This table holds the calculated elastic constant C44, Young's modulus and lattice parameter a of 12 crystals with the cubic Laves structure. The calculations were done in UPET at the PET-OMat-S level.

\begin{tabular}{lrrr}
\hline
crystal & C44 (GPa) & Young's modulus (GPa) & a (Å) \\
\hline
NbCo2 & 126 & 282.22 & 6.72 \\
HfIr2 & 110 & 249.68 & 7.40 \\
ScNi2 & 79 & 169.09 & 6.89 \\
CaIr2 & 73 & 165.33 & 7.58 \\
HfZn2 & 69 & 163.05 & 7.35 \\
ScFe2 & 71 & 157.87 & 6.96 \\
ZrMo2 & 59 & 151.03 & 7.61 \\
LuAl2 & 60 & 151.01 & 7.75 \\
YAl2 & 58 & 145.00 & 7.88 \\
ZrZn2 & 54 & 140.44 & 7.41 \\
TaNb2 & 42 & 100.44 & 7.68 \\
Au2Pb & 12 & 21.08 & 8.11 \\
\hline
\end{tabular}

The highest Young's modulus in the table belongs to NbCo2, with 282.22 GPa, and the lowest to Au2Pb, with 21.08 GPa. On the whole, a higher Young's modulus tends to come with a higher elastic constant C44. This does not hold for HfZn2 and ScFe2. The Young's modulus of HfZn2 is higher (163.05 GPa against 157.87 GPa), but its elastic constant C44 of 69 GPa is lower than the 71 GPa of ScFe2.